## A comparison of lattice parameter b, lattice parameter c and maximum zone-centre phonon frequency without LO shift among crystals of space group C2/m that contain nitrogen

The table below lists the lattice parameter b, lattice parameter c and maximum zone-centre phonon frequency without LO shift of 7 crystals of space group C2/m that contain nitrogen, calculated with PBE in VASP 6.6.1.

```
crystal    b (Å)  c (Å)  max. phonon at Γ, no LO shift (cm⁻¹)
Al3InN4    2.988   5.27                                697.67
Sc2AlGaN4  3.101   5.37                                644.83
Sc4AlN5    3.139   7.69                                642.53
AlAuC2N4   3.167   6.37                               2190.79
Sc2AlInN4  3.180   5.53                                639.75
Hf4CN3     3.228   5.59                                619.12
YSc2In2N5  3.324   8.12                                559.94
```

- Crystals with a higher maximum zone-centre phonon frequency without LO shift tend to have a smaller lattice parameter b, though not without exceptions.
- AlAuC2N4 goes against the trend when set beside Sc2AlGaN4. Its maximum zone-centre phonon frequency without LO shift is higher, 2190.79 cm⁻¹ against 644.83 cm⁻¹, while its lattice parameter b is larger, 3.167 Å against 3.101 Å.
- YSc2In2N5 and AlAuC2N4 mark the lower and upper limits of the maximum zone-centre phonon frequency without LO shift, with 559.94 cm⁻¹ and 2190.79 cm⁻¹ respectively.
- If we split the table into crystals that contain scandium and those that do not, the 4 in the first group have a mean maximum zone-centre phonon frequency without LO shift of 621.76 cm⁻¹ and the rest a mean of 1169.19 cm⁻¹.